**Calculated effective hole mass, effective electron mass and formation energy for crystals of space group Cm**

Effective hole mass, effective electron mass and formation energy were calculated for 10 crystals of space group Cm with PBE+D4 in CP2K 2026.2 and are collected below.

```
crystal,hole mass (mₑ),electron mass (mₑ),formation energy (eV/atom)
Mg3CdSe2S2,0.6,0.210,-1.189
MgZnSe2,0.4,0.137,-0.920
Al3Ga2InP6,0.4,0.252,-0.461
Al3Ga2InAs2P4,0.3,0.197,-0.413
Al3SbAs2,0.2,0.112,-0.274
ZnCd3Te2SeS,0.2,0.067,-0.501
Al3GaInSb5,0.1,0.053,-0.088
Zn3CdHgTe5,0.1,0.048,-0.449
AlGa7As7P,0.1,0.051,-0.325
Al2GaIn2Sb5,0.1,0.029,-0.076
```

The highest formation energy belongs to Al2GaIn2Sb5 (-0.076 eV/atom) and the lowest to Mg3CdSe2S2 (-1.189 eV/atom). Crystals with a higher formation energy mostly have a smaller effective hole mass. Exception: Al3SbAs2 has the higher formation energy (-0.274 eV/atom vs -0.449 eV/atom for Zn3CdHgTe5), but its effective hole mass is larger (0.2 mₑ vs 0.1 mₑ).